All values in the table were calculated with LDA using VASP 6.6.1. They cover the elastic constant C11, longitudinal speed of sound and Poisson's ratio of 17 crystals of three elements.

```
crystal     structure  C11 (GPa)  longitudinal speed of sound (km/s)  Poisson's ratio
CaLiBi   half-Heusler      53.82                                 3.2           0.3028
Ca2AsI           R-3m      76.80                                 4.1           0.2418
NaInO          P4/mmm      87.93                                 4.7           0.2206
In2SbP          P-4m2      94.81                                 4.1           0.3058
PbClF          P4/nmm      99.32                                 3.6           0.3425
CdZnS2          P-4m2     116.52                                 4.8           0.3494
NaSbF4           R-3m     126.73                                 4.7           0.3063
AlCuAg   half-Heusler     127.23                                 4.3           0.4547
Ga3As2P         I-4m2     153.80                                 5.3           0.2462
Zn4WO7          F-43m     197.80                                 6.0           0.4012
Sc3AlC          Pm-3m     247.78                                 8.4           0.1822
GaInN2           P3m1     266.49                                 6.3           0.3032
GaInN2          P-4m2     299.69                                 6.3           0.3033
AlCuO2           R-3m     318.66                                 7.7           0.3051
ZrGeO4          I-4m2     332.46                                 7.2           0.3671
SnSiO4         I4_1md     449.55                                 7.9           0.3077
InB3N4          P-43m     477.10                                 9.7           0.2707
```

In the table, CaLiBi has the lowest elastic constant C11, 53.82 GPa, and InB3N4 the highest, 477.10 GPa. Where the longitudinal speed of sound is higher, the elastic constant C11 is usually higher too. The trend does not hold for Sc3AlC compared with ZrGeO4. With a longitudinal speed of sound of 8.4 km/s against 7.2 km/s, Sc3AlC still has the lower elastic constant C11, 247.78 GPa against 332.46 GPa.